The table lists the lattice parameter a and density of 7 crystals with the rock-salt structure. The values were calculated with PET-OMat-S in UPET.

| crystal | a (Å) | density (g/cm³) |
|---|---|---|
| LaTe | 6.48 | 6.496 |
| LaS | 5.88 | 5.590 |
| NbP | 5.09 | 6.234 |
| GdBi | 6.42 | 9.197 |
| EuS | 5.87 | 6.042 |
| LaSe | 6.10 | 6.363 |
| BiSe | 6.14 | 8.245 |

The smallest lattice parameter a is found for NbP, with 5.09 Å. The largest is found for LaTe, with 6.48 Å. The lattice parameter a and the density tend to rise together. A larger lattice parameter a usually goes with a higher density. LaS and NbP are an exception. LaS has the larger lattice parameter a (5.88 Å against 5.09 Å). Yet its density is lower, at 5.590 g/cm³ against 6.234 g/cm³. The lattice parameter a increases steadily along the series LaS 5.88 Å, LaSe 6.10 Å, LaTe 6.48 Å. The lattice parameter a of LaSe and BiSe is nearly the same (6.10 Å and 6.14 Å). Their density values, 6.363 g/cm³ and 8.245 g/cm³, are clearly apart.